## Calculated densities of states near the Fermi level of crystals that contain niobium

For 17 crystals that contain niobium, the densities of states near the Fermi level were calculated with PBEsol in CP2K 2026.2, and the results are collected in the following table. The mean atomic mass is included for comparison. It is obtained from the formula rather than from the calculations.

| crystal | structure | mean atomic mass (u) | DOS within 0.2 eV of the Fermi level (states/eV per atom) |
|---|---|---|---|
| NbSiGeO6 | P2 | 32.18 | 0.22 |
| Ti2NbN3 | I4/mmm | 38.44 | 0.41 |
| NbV2Si6 | C222 | 40.37 | 0.48 |
| Nb2VN3 | P-6m2 | 46.46 | 0.15 |
| Nb4C3 | R-3m | 58.24 | 0.38 |
| Hf2Ti2NbC5 | Imm2 | 60.57 | 0.22 |
| TiNbPb2O6 | P4mm | 65.12 | 0.25 |
| HfNbPb2O6 | I4mm | 78.18 | 0.38 |
| Li2NbBiSe6 | R-3 | 78.96 | 0.62 |
| Ta2NbPC2 | Pm | 84.97 | 0.59 |
| Nb2Mo5 | Fmmm | 95.08 | 0.52 |
| TaNbN | P3m1 | 95.95 | 0.38 |
| Ta2NbAs2P | Pm | 105.94 | 0.44 |
| TaNbGe | P3m1 | 115.50 | 0.55 |
| Hf2Nb3 | Fmmm | 127.14 | 1.48 |
| NbW | CsCl type | 138.37 | 0.58 |
| Ta3Nb | P2/m | 158.94 | 1.30 |

Among the crystals listed, Hf2Nb3 has the highest density of states near the Fermi level, at 1.48 states/eV per atom, whereas the lowest density of states near the Fermi level, 0.15 states/eV per atom, belongs to Nb2VN3. In general, a higher mean atomic mass is accompanied by a higher density of states near the Fermi level, although the relation is not strict. The tendency does not hold for Hf2Ti2NbC5 and Ti2NbN3. Here Hf2Ti2NbC5 has the higher mean atomic mass (60.57 u, against 38.44 u for Ti2NbN3), but its density of states near the Fermi level, 0.22 states/eV per atom, is lower than the 0.41 states/eV per atom found for Ti2NbN3.